# Outward shift of the neighbours, maximum shift of a host atom and defect formation energy of point defects in crystals that contain silicon

Each row of the table is one of 10 point defects in crystals that contain silicon. The columns hold outward shift of the neighbours, maximum shift of a host atom and defect formation energy. These were obtained from calculations with PBEsol in VASP.

| crystal | crystal structure | defect | mean outward shift of neighbours (Å) | max. shift of a host atom (Å) | defect formation energy (eV) |
|---|---|---|---|---|---|
| Si3Ge3N8 | P-6 | N-on-Ge antisite, cell of 28 atoms | -0.200 | 0.4 | 7.0 |
| LuScSi2O7 | C2 | O vacancy (site 2 of 4), cell of 32 atoms | -0.088 | 0.5 | 6.2 |
| TiIrSi | Pnma | Si-on-Ti antisite, cell of 24 atoms | 0.007 | 0.3 | 3.1 |
| WMoSi4 | Cmmm | Si vacancy (next to 3 Mo, 5 Si and 2 W), cell of 35 atoms | -0.027 | 0.2 | 3.1 |
| ZrSiS | Cmme | Si-on-S antisite, +1.6% biaxial strain in the (110) plane, cell of 24 atoms | 0.014 | 0.1 | 2.9 |
| Si | C2/m | Si vacancy (site 4 of 4), cell of 31 atoms | -0.530 | 2.0 | 2.6 |
| ZrPtSi2 | Pmn2_1 | Pt-on-Zr antisite, cell of 32 atoms | -0.015 | 0.2 | 2.3 |
| Si4GeSn2C5 | Pm | C-on-Sn antisite (4-fold site), cell of 24 atoms | -0.077 | 0.5 | 2.0 |
| TiSi | Cmmm | Si vacancy, cell of 31 atoms | -0.015 | 0.1 | 1.0 |
| SiGeSn2O8 | I-4 | Si-on-Sn antisite (4-fold site), cell of 24 atoms | -0.266 | 0.4 | -1.0 |

Crystals with a larger outward shift of the neighbours mostly have a smaller maximum shift of a host atom. The O vacancy in LuScSi2O7 and the Si-on-Sn antisite in SiGeSn2O8 are an example of an exception. Although the outward shift of the neighbours of the O vacancy in LuScSi2O7 is larger, at -0.088 Å against -0.266 Å, its maximum shift of a host atom is larger, at 0.5 Å against 0.4 Å. Another exception is the C-on-Sn antisite in Si4GeSn2C5 compared with the N-on-Ge antisite in Si3Ge3N8. The C-on-Sn antisite in Si4GeSn2C5 has the larger outward shift of the neighbours, at -0.077 Å against -0.200 Å. Its maximum shift of a host atom is nonetheless larger, at 0.5 Å against 0.4 Å. For the Si-on-S antisite in ZrSiS, the outward shift of the neighbours is 0.014 Å. No other crystal in the table reaches this value. At the other end, the Si vacancy in Si has the smallest outward shift of the neighbours, -0.530 Å. All defects are treated as neutral. The defect energies assume that atoms are exchanged with the pure elements.